For this part of the work we calculated the maximum atomic spin moment and maximum gap near the Fermi level of 8 point defects in crystals that contain titanium, using mBJ as implemented in VASP 6.6.1, and the results are collected in the table below. All calculations start from structures that had previously been relaxed with PBE.

```
crystal    crystal structure                                             defect  max. spin moment of an atom (μB)  max. gap near the Fermi level (eV)
TiSnPb2O6               I4mm                                            8.33% F                             0.372                                1.65
Ba2ZrTiO6              Fm-3m                                            16.7% N                             0.739                                1.04
SrTiO3      cubic perovskite                                              25% V                             0.808                                1.88
PbTiO3                  P4mm                                             25% Sb                             0.257                                2.26
TiSiO4                  Cmmm                       Ti vacancy, cell of 23 atoms                             0.711                                1.19
Mg2TiGeO6                 R3                   F interstitial, cell of 41 atoms                             0.211                                3.90
TiMoBi2O8                 C2  Ti-on-Bi antisite (site 2 of 2), cell of 24 atoms                             0.740                                1.58
Zr3TiO8                I-42m                  Li interstitial, cell of 25 atoms                             0.860                                3.42
```

As far as this table shows, the maximum gap near the Fermi level and the maximum atomic spin moment vary independently of each other. Among these crystals, the F interstitial in Mg2TiGeO6 has the largest maximum gap near the Fermi level, at 3.90 eV, while Ba2ZrTiO6 with 16.7% N has the smallest, at 1.04 eV.